For this exercise we calculated the band gaps of 7 crystals that contain sulfur with HSE06+D3(BJ), using VASP, and collected the results in the table. Each crystal structure was first relaxed with r2SCAN, and the calculations started from these geometries. The mean atomic mass is included for comparison. It is taken from the formula and does not depend on the calculations.

| crystal | mean atomic mass (u) | band gap (eV) |
|---|---|---|
| NaBiS2 (I4_1/amd) | 74.0 | 1.223 |
| NaBiS2 (R-3m) | 74.0 | 2.139 |
| Hg2TeS (P-4m2) | 140.2 | 0.000 |
| BiSI (Pnma) | 122.6 | 2.583 |
| Mg5TeSeS3 (Imm2) | 42.4 | 2.662 |
| Bi4Se3SI4 (Pm) | 134.4 | 2.260 |
| Mg2Zn2SiGeS8 (C2/m) | 38.3 | 0.870 |

- Of the crystals in the table, Mg5TeSeS3 has the largest band gap, 2.662 eV, and Hg2TeS has the smallest, 0.000 eV.
- Knowing the mean atomic mass of a crystal here tells us little about its band gap.
- Averaged over the 4 crystals that contain bismuth, the band gap is 2.051 eV. For the remaining crystals the average is 1.177 eV.